**Band gaps in crystals of space group P3m1 that contain carbon**

Calculations with GLLB-SC in GPAW 26.7.0 gave the band gaps of 6 crystals of space group P3m1 that contain carbon. The table shows the results. The geometries come from an earlier relaxation with r2SCAN. The mean atomic mass is set by the formula of each crystal. The calculations do not affect it.

\begin{tabular}{lrr}
\hline
crystal & band gap (eV) & mean atomic mass (u) \\
\hline
Si7GeC8 & 3.137 & 22.83 \\
ZrSi7C8 & 1.465 & 23.99 \\
Ti2Si3C5 & 2.236 & 24.00 \\
Si7SnC8 & 1.815 & 25.71 \\
Si7PbC8 & 0.645 & 31.24 \\
ZrSiC2 & 1.405 & 35.83 \\
\hline
\end{tabular}

- The band gap ranges from 0.645 eV for Si7PbC8 to 3.137 eV for Si7GeC8.
- In most cases, a larger band gap comes with a lower mean atomic mass.
- An exception is Ti2Si3C5. Its band gap of 2.236 eV is larger than the 1.465 eV of ZrSi7C8. Its mean atomic mass of 24.00 u is higher than the 23.99 u of ZrSi7C8.
- In the series Si7GeC8 3.137 eV, Si7SnC8 1.815 eV, Si7PbC8 0.645 eV, one element moves down its group. The band gap decreases with each step.